**Net spin moment per atom and degree of spin polarisation near the Fermi level across crystals of two elements**

Tabulated are calculated net spin moment per atom and degree of spin polarisation near the Fermi level (r2SCAN, VASP) for 11 crystals of two elements. Before these calculations, each structure was relaxed with PBE.

| crystal | structure | net moment per atom (μB) | degree of spin polarisation (%) |
|---|---|---|---|
| Al2Co | CdI2 type | 0.3 | 25 |
| Co3Ru | Cu3Au type | 1.7 | 37 |
| FeCu3 | P4/mmm | 0.7 | 49 |
| FeNi3 | Pmmn | 1.3 | 63 |
| FeCo3 | P4/mmm | 2.1 | 63 |
| VN | zinc blende | 0.6 | 70 |
| FeNi3 | R-3m | 1.2 | 71 |
| Fe5Ni | P-6m2 | 2.3 | 74 |
| Ni3Pd | Cu3Au type | 0.7 | 77 |
| FeCo | WC type | 2.3 | 78 |
| VO2 | I4_1/amd | 0.3 | 100 |

No clear trend links the net spin moment per atom to the degree of spin polarisation near the Fermi level for these crystals. Crystals that contain cobalt (4 in total) average 51 % in degree of spin polarisation near the Fermi level, the others 72 %. The degree of spin polarisation near the Fermi level is highest for VO2, at 100 %, and lowest for Al2Co, at 25 %.